The following table gives calculated volume per atom, band gap and density for 10 crystals that contain bromine. The calculations used PBE and were carried out in VASP 6.6.1. Unlike the other columns, the mean atomic mass needs no calculation, since the formula alone determines it.

| crystal | volume per atom (Å³) | mean atomic mass (u) | band gap (eV) | density (g/cm³) |
|---|---|---|---|---|
| K2TeBr6 (Fm-3m) | 36.54 | 76 | 1.98 | 3.460 |
| Ni2PBr (R3m) | 18.43 | 57 | 0.00 | 5.140 |
| Na6BrCl5 (Cmmm) | 23.72 | 33 | 4.80 | 2.305 |
| Cs3BiSbBr9 (P3m1) | 41.52 | 103 | 2.32 | 4.138 |
| NaAgBrCl (R3m) | 24.39 | 62 | 2.21 | 4.191 |
| Cs2SnI3Br2Cl (Fmm2) | 43.91 | 107 | 0.67 | 4.036 |
| MgCuPBr (P4/mmm) | 18.87 | 50 | 0.00 | 4.372 |
| Rb3BrO (Pm-3m) | 34.71 | 70 | 0.40 | 3.370 |
| K2IBr (P4/mmm) | 37.03 | 71 | 3.12 | 3.195 |
| CsGeBr3 (I4/mcm) | 35.26 | 89 | 0.75 | 4.193 |

Splitting the table by whether the crystals contain chlorine gives a mean band gap of 2.56 eV for those 3 crystals and 1.22 eV for the rest. The table shows an inverse tendency between density and band gap. A higher density mostly comes with a smaller band gap. When NaAgBrCl and Rb3BrO are compared, the tendency is reversed: NaAgBrCl has the higher density, 4.191 g/cm³ against 3.370 g/cm³, yet its band gap is larger, 2.21 eV against 0.40 eV. Band gaps calculated with PBE are usually smaller than measured ones.